Using GPAW, we computed the substitution energy, change in volume per atom and distance to the site's neighbours of 16 point defects in crystals that contain germanium at the PBEsol level. The results are listed in the table.

```
crystal    crystal structure                                                                defect  substitution energy (eV)  change in volume (%)  mean distance to neighbours (Å)
SiGe5N8                   Pm                                             S-doped, cell of 28 atoms                     3.111                   5.6                             2.23
TaGe2                 P6_222                                            Bi-doped, cell of 27 atoms                     2.095                   2.7                             2.89
Co4Si3Ge                  R3                                            Cu-doped, cell of 32 atoms                     1.399                   0.9                             2.57
Hf3Ge2                P4/mbm                                            Sn-doped, cell of 30 atoms                     1.148                   1.4                             2.85
Ge4TeSe3                 R3m                                            Bi-doped, cell of 32 atoms                     0.993                   0.0                             2.87
Ge7Sn                   P3m1                                            Bi-doped, cell of 32 atoms                     0.800                   1.0                             2.72
Si7Ge6C                   R3                                             B-doped, cell of 28 atoms                     0.783                  -2.8                             2.10
Si5Ge2Sn                P3m1                                            Sb-doped, cell of 32 atoms                     0.746                   1.6                             2.60
SiGe                   P-3m1   B-doped, −1.2% biaxial strain in the (0001) plane, cell of 32 atoms                     0.617                  -1.0                             2.11
Ge                   diamond                                             P-doped, cell of 32 atoms                     0.571                   0.0                             2.43
SiGe3                  P-6m2                                            Al-doped, cell of 32 atoms                     0.332                   0.7                             2.44
Si5Ge7                  P3m1                                            Ga-doped, cell of 36 atoms                     0.269                   0.4                             2.43
Ge3Sn                    R3m  Si-doped, +0.5% biaxial strain in the (0001) plane, cell of 28 atoms                     0.150                  -0.2                             2.47
Ru4Si3Ge                  R3                                            Ga-doped, cell of 32 atoms                    -0.009                  -0.1                             2.73
Sr3Ge2As4             P2_1/c                                             P-doped, cell of 36 atoms                    -0.042                  -0.5                             2.33
V3Ge                   Pm-3n                                            Si-doped, cell of 32 atoms                    -0.511                  -0.4                             2.60
```

With a substitution energy of 3.111 eV, S-doped SiGe5N8 stands at the upper end of the range, while Si-doped V3Ge, at -0.511 eV, marks the lower end. For the majority of entries, a crystal whose change in volume per atom is larger than that of another also has a higher substitution energy. This trend is not without exceptions. Ga-doped Si5Ge7 has a larger change in volume per atom than B-doped Si7Ge6C (0.4 % against -2.8 %), yet its substitution energy is lower (0.269 eV against 0.783 eV).

All defects considered are neutral, with energies given for atoms exchanged with the pure elements.